# Density, density of states near the Fermi level and mean nearest-neighbour distance computed for a set of crystals of space group P3m1

Calculations with PBEsol in VASP gave the density, density of states near the Fermi level and mean nearest-neighbour distance of the 17 crystals of space group P3m1 listed here. It was not shown by calculations of this kind that all of these crystals can be made, and some exist only on paper.

| crystal | density (g/cm³) | DOS within 0.2 eV of the Fermi level (states/eV per atom) | mean nearest-neighbour distance (Å) |
|---|---|---|---|
| TiTa | 10.9 | 1.451 | 2.87 |
| Mn3Co5 | 9.4 | 1.403 | 2.40 |
| Co2Ni2PdPt | 12.2 | 1.196 | 2.48 |
| TiNbC | 6.4 | 0.968 | 2.13 |
| MnFe2PtGe2 | 10.7 | 0.787 | 2.41 |
| TiVMoN3 | 7.1 | 0.504 | 2.07 |
| NbSi2C3 | 4.4 | 0.496 | 1.93 |
| In2NiAgAu | 10.6 | 0.476 | 2.66 |
| NbVN | 7.3 | 0.473 | 2.05 |
| InNi3AuBi | 12.6 | 0.434 | 2.63 |
| AuPdSiSb | 9.8 | 0.397 | 2.61 |
| ZrTa3Al2C2 | 10.0 | 0.341 | 2.35 |
| InAgAuSn | 10.1 | 0.327 | 2.80 |
| Pb3C5 | 9.5 | 0.306 | 1.97 |
| Al2Cu2Ag2Au3 | 12.0 | 0.278 | 2.63 |
| AlGePbH | 7.0 | 0.118 | 2.11 |
| Ga3BAs4 | 5.3 | 0.026 | 2.31 |

Of all entries, the mean nearest-neighbour distance of TiTa was largest (2.87 Å), and that of NbSi2C3 was smallest (1.93 Å). Crystals with a larger mean nearest-neighbour distance mostly had a higher density as well. Against this tendency, the density of InAgAuSn (10.1 g/cm³) was lower than that of Co2Ni2PdPt (12.2 g/cm³), even though its mean nearest-neighbour distance was larger (2.80 Å against 2.48 Å). Ga3BAs4 also departed from the tendency when compared with Pb3C5. Its mean nearest-neighbour distance was larger (2.31 Å against 1.97 Å), but its density was lower (5.3 g/cm³ against 9.5 g/cm³).